This covers 15 crystals of space group Cm. For each one the table gives net spin moment per atom, mean nearest-neighbour distance and density, calculated with PBE in VASP.

| crystal | net moment per atom (μB) | mean nearest-neighbour distance (Å) | density (g/cm³) |
|---|---|---|---|
| MnFePd | 0.0 | 2.532 | 9.1 |
| MgMnSeO | 0.0 | 2.261 | 4.7 |
| MnFeSO | 0.0 | 2.020 | 4.6 |
| ZrNb2CrN4 | 0.2 | 2.158 | 7.4 |
| NiAuPdPt | 0.3 | 2.679 | 15.3 |
| Cs6Cr2O5 | 0.3 | 2.394 | 4.6 |
| MnCd5Te4Se2 | 0.4 | 2.696 | 5.4 |
| Cd2FeAgTe4 | 0.5 | 2.702 | 5.7 |
| BaSr2CdFe2O6 | 0.5 | 2.125 | 5.8 |
| MnGeSb2TeSe4 | 0.6 | 2.649 | 5.5 |
| MnZnCd2O4 | 0.6 | 2.058 | 5.7 |
| MgMnGe2N4 | 0.6 | 1.896 | 4.3 |
| CoNi4Cu | 0.7 | 2.471 | 8.9 |
| CoCu | 0.8 | 2.458 | 8.9 |
| MnCdO2 | 1.2 | 2.081 | 5.5 |

Of these crystals, 5 contain cadmium. Their mean net spin moment per atom is 0.6 μB, against 0.3 μB for the rest. I see no clear link between net spin moment per atom and density in this table.

Not all of these crystals may be possible to make. The calculations do not show that, and some exist only on paper.